## Calculated density of states near the Fermi level and mean nearest-neighbour distance for films with (100) faces

This table holds calculated values of density of states near the Fermi level and mean nearest-neighbour distance for 10 films with (100) faces. The calculations used PBE and were run in SIESTA.

```
crystal        crystal structure                    film  DOS within 0.2 eV of the Fermi level (states/eV per atom)  mean nearest-neighbour distance (Å)
NbWO4(100)                  Cmmm                   7.0 Å                                                        0.8                                1.951
ZrCo2Si2(100)             I4/mmm                   5.6 Å                                                        1.1                                2.347
Ni3SiGe2(100)                  –  8 Å, Si at the surface                                                        0.5                                2.349
AlNi2As(100)              Pmn2_1                   5.3 Å                                                        0.7                                2.370
Ni2Ge(100)                  Pnma                  10.3 Å                                                        0.7                                2.384
NbMo2(100)                  Fmmm                   4.8 Å                                                        1.3                                2.559
VPt2(100)                   Immm                   9.6 Å                                                        1.0                                2.577
TiCu(100)                 P4/nmm                   4.7 Å                                                        1.2                                2.585
Ti2SiGe3(100)                 C2                   4.3 Å                                                        0.8                                2.600
SrPd2As2(100)             I4/mmm                   6.7 Å                                                        0.5                                2.659
```

No crystal in the table exceeds the mean nearest-neighbour distance of SrPd2As2(100), and none falls below that of NbWO4(100). We find no clear link between the mean nearest-neighbour distance and the density of states near the Fermi level for this set of crystals.